Mean nearest-neighbour distance and density of states near the Fermi level for a set of films with (10-10) faces

For 8 films with (10-10) faces, mean nearest-neighbour distance and density of states near the Fermi level were computed with Quantum ESPRESSO at the PBEsol level and are collected below.

| crystal | crystal structure | film | mean nearest-neighbour distance (Å) | DOS within 0.2 eV of the Fermi level (states/eV per atom) |
|---|---|---|---|---|
| Ti2CN(10-10) | R-3m | 3.5 Å | 1.98 | 0.37 |
| VMoN2(10-10) | P-3m1 | 4.8 Å | 2.01 | 0.53 |
| HfWN2(10-10) | P-3m1 | 5.0 Å | 2.09 | 0.48 |
| TaMoN2(10-10) | – | 7 Å, N at the surface | 2.12 | 0.44 |
| NiTe(10-10) | NiAs type | 10.3 Å | 2.58 | 0.60 |
| Ta2Nb3Mo4(10-10) | – | 12 Å, Ta at the surface | 2.67 | 0.91 |
| LaInPt(10-10) | P-62m | 13.2 Å | 2.87 | 0.78 |
| La(10-10) | – | 10 Å, La at the surface | 3.56 | 1.85 |

The data show a tendency for density of states near the Fermi level to be higher where mean nearest-neighbour distance is larger. Compared with VMoN2(10-10), TaMoN2(10-10) has a larger mean nearest-neighbour distance (2.12 Å versus 2.01 Å) and yet a lower density of states near the Fermi level (0.44 states/eV per atom versus 0.53 states/eV per atom). The largest mean nearest-neighbour distance in the table belongs to La(10-10) (3.56 Å), the smallest to Ti2CN(10-10) (1.98 Å).